# Density of states near the Fermi level, maximum shift of a host atom and defect formation energy of hydrogen interstitials in crystals that contain selenium

We calculated the density of states near the Fermi level, maximum shift of a host atom and defect formation energy of 11 hydrogen interstitials in crystals that contain selenium with PBE+D3(BJ), using VASP 6.6.1. The results are summarized in the table.

| crystal | crystal structure | defect | DOS within 0.4 eV of the Fermi level (states/eV per atom) | max. shift of a host atom (Å) | defect formation energy (eV) |
|---|---|---|---|---|---|
| VMoSe2S2 | P-6m2 | H interstitial, cell of 25 atoms | 0.34 | 0.205 | -0.115 |
| TiSe2 | CdI2 type | H interstitial, cell of 28 atoms | 0.35 | 0.142 | 0.739 |
| Ti2Se3S | P3m1 | H interstitial, cell of 25 atoms | 0.34 | 0.070 | 0.693 |
| ZrHfTe2Se2 | P3m1 | H interstitial, cell of 25 atoms | 0.27 | 0.220 | 0.645 |
| Hf2Te2SeS | P3m1 | H interstitial, cell of 25 atoms | 0.23 | 0.147 | 0.768 |
| PtSe2 | CdI2 type | H interstitial, cell of 28 atoms | 0.28 | 0.456 | 0.875 |
| TaMoSe3S | P3m1 | H interstitial, cell of 25 atoms | 0.27 | 0.038 | -0.751 |
| Pt2TeSe2S | Pm | H interstitial, cell of 25 atoms | 0.32 | 0.492 | 0.665 |
| PtSeS | P-3m1 | H interstitial, cell of 25 atoms | 0.24 | 0.458 | 0.675 |
| VTeSe | P-6m2 | H interstitial, cell of 25 atoms | 0.61 | 0.142 | -0.612 |
| TaWMo2Se8 | P-6m2 | H interstitial, cell of 37 atoms | 0.30 | 0.099 | 0.838 |

Among these crystals, the H interstitial in PtSe2 has the highest defect formation energy (0.875 eV) and the H interstitial in TaMoSe3S the lowest (-0.751 eV). The defect formation energy does not follow the density of states near the Fermi level in any clear way across this set. The 3 crystals that contain molybdenum have a mean defect formation energy of -0.009 eV, while the others have a mean of 0.556 eV. Each defect is neutral, and its energy is computed for atoms exchanged with the pure elements.